The values in the following table, the minimum direct gaps of 17 crystals that contain oxygen, were obtained from revPBE calculations in FLEUR. The calculations use crystal structures that had already been relaxed with another method, PBE. The column with the mean atomic mass comes from the formula of each crystal, not from the calculations.

```
crystal    structure  minimum direct gap (eV)  mean atomic mass (u)
Al2O3           R-3c                    5.937                 20.39
AlGaO3           R32                    3.948                 28.94
PbTiO3          P4mm                    2.945                 60.61
ScInO3           R3c                    2.779                 41.55
KHf2BiO6      P4/mmm                    2.726                 70.11
ScTaPb2O6      Fm-3m                    2.663                 73.63
Ga2O3           R-3c                    2.654                 37.49
HfTiPb2O6       Pmm2                    2.469                 73.68
Li2TaNbO6       P4/m                    2.432                 38.37
BaTiO3          P4mm                    2.395                 46.64
Ba2ZrTiO6      Fm-3m                    2.346                 50.97
Na6BrClO2     P4/mmm                    2.117                 28.53
NaNbO2      P6_3/mmc                    1.633                 36.97
ScInO3        I4/mcm                    1.542                 41.55
Zn4S3O         P-43m                    1.169                 46.71
In2O3           R-3c                    1.102                 55.53
Ba2HfPbO6     P4/mmm                    0.469                 75.63
```

Sorting the crystals by minimum direct gap leaves their mean atomic mass without any recognisable pattern. Of the crystals in the table, Al2O3 has the largest minimum direct gap, at 5.937 eV, while Ba2HfPbO6 has the smallest, at 0.469 eV.